Calculations with PBEsol in VASP 6.6.1 give the density, formation energy, volume per atom and bulk modulus shown here. The set holds 12 crystals of three elements.

\begin{tabular}{lrrrrr}
\hline
crystal & structure & density (g/cm³) & formation energy (eV/atom) & volume per atom (Å³) & bulk modulus (GPa) \\
\hline
Ta2SiGe & Pmm2 & 11.940 & -0.2697 & 16.08 & 188.12 \\
YRh3C & Pm-3m & 9.715 & -0.5347 & 14.00 & 221.68 \\
TiCuMo & P4/nmm & 8.080 & -0.1646 & 14.21 & 186.61 \\
Ge2PbTe3 & P-3m1 & 7.196 & -0.1747 & 28.28 & 52.01 \\
NbSnO3 & cubic perovskite & 6.626 & -2.0192 & 13.01 & 197.26 \\
CdFe2O4 & I4\_1/amd & 5.902 & -1.1751 & 11.58 & 152.74 \\
InBAs2 & P-4m2 & 5.695 & 0.1985 & 20.08 & 82.66 \\
Li2GaNi3 & R-3m & 5.686 & -0.1969 & 12.64 & 106.94 \\
BaTiSe3 & P4mm & 5.614 & -1.4595 & 24.97 & 61.78 \\
LaScAl4 & Pmma & 4.070 & -0.4642 & 19.84 & 78.74 \\
MgSiO3 & R32 & 3.824 & -2.7673 & 8.72 & 215.98 \\
GeSnS4 & P222\_1 & 3.479 & -0.3267 & 25.42 & 17.42 \\
\hline
\end{tabular}

Crystals with a higher bulk modulus mostly have a smaller volume per atom. The trend is not strict. One exception is Ta2SiGe compared with Li2GaNi3. The bulk modulus of Ta2SiGe is higher (188.12 GPa against 106.94 GPa). Its volume per atom, 16.08 Å³, is still larger than the 12.64 Å³ of Li2GaNi3. Bulk modulus spans from 17.42 GPa for GeSnS4 to 221.68 GPa for YRh3C. So YRh3C has the highest bulk modulus and GeSnS4 the lowest bulk modulus. Of the crystals listed, 3 contain oxygen. On average their bulk modulus is 188.66 GPa, against 110.66 GPa for the rest.